### Computed values of maximum gap near the Fermi level and maximum atomic spin moment for point defects in crystals that contain scandium

Below are 10 point defects in crystals that contain scandium with their maximum gap near the Fermi level and maximum atomic spin moment. All values are calculated, with LDA in VASP. I had relaxed the crystal structures with PBEsol before these calculations.

```
crystal,crystal structure,defect,max. gap near the Fermi level (eV),max. spin moment of an atom (μB)
ScAl2N3,P6_3mc,"Hg-doped, cell of 36 atoms",2.58,0.2
ScInSi2O7,C2,"Sb-doped, cell of 33 atoms",2.01,0.2
NaScO2,R-3m,"Pb-doped, cell of 28 atoms",2.09,0.2
LuScSi2O7,C2,"Sb-doped, cell of 44 atoms",2.03,0.2
Sc2AlGaO6,R3,"Sc vacancy (site 1 of 2), cell of 39 atoms",4.26,0.3
ScAlCdO4,R3m,"Cd vacancy, cell of 27 atoms",2.44,0.3
ScAl3O6,R3,"Al vacancy (site 1 of 3), cell of 39 atoms",4.68,0.3
ScGaO3,R3c,"Sc vacancy, cell of 39 atoms",3.55,0.4
Sc2O3,P-3m1,11.1% N,2.63,0.4
ScInCdO4,R3m,"far pair of N dopants, cell of 28 atoms",0.46,0.5
```

In these data the maximum atomic spin moment shows no clear dependence on the maximum gap near the Fermi level. In maximum gap near the Fermi level, Hg-doped ScAl2N3 and Sc2O3 with 11.1% N are almost equal, at 2.58 eV and 2.63 eV. In maximum atomic spin moment they are not, at 0.2 μB and 0.4 μB. Separating out the 4 crystals that contain aluminium gives a mean maximum gap near the Fermi level of 3.49 eV for them and 2.13 eV for the rest.